Computed values for films that contain nitrogen: minimum direct gap and electron affinity

The table below lists the calculated minimum direct gap and electron affinity of 7 films that contain nitrogen, obtained with PBEsol in Quantum ESPRESSO. The structures used here come from a prior relaxation with PBE.

```
crystal	crystal structure	film	minimum direct gap (eV)	electron affinity (eV)
Ge3N4(0001)	–	8 Å, N at the surface	0.7	5.3
AlGaAsN(11-20)	P3m1	5.4 Å	0.8	4.7
Ge15P2N18(0001)	–	8 Å, P at the surface	0.9	4.8
Al2PN(11-20)	P3m1	7.0 Å	1.5	3.9
YAl3N4(11-20)	P3m1	8.2 Å	2.1	2.4
BN(110)	zinc blende	6.4 Å	2.5	4.4
AlBN2(11-20)	R3m	8.6 Å	2.6	2.7
```

At one end of the range sits AlBN2(11-20), with a minimum direct gap of 2.6 eV. At the other end is Ge3N4(0001), with 0.7 eV. Broadly, crystals with a larger electron affinity tend to have a smaller minimum direct gap. Not every crystal follows this pattern. Compare Ge15P2N18(0001) and AlGaAsN(11-20), whose electron affinity values are 4.8 eV and 4.7 eV, respectively. Although the electron affinity of Ge15P2N18(0001) is larger, its minimum direct gap (0.9 eV) is larger than that of AlGaAsN(11-20) (0.8 eV).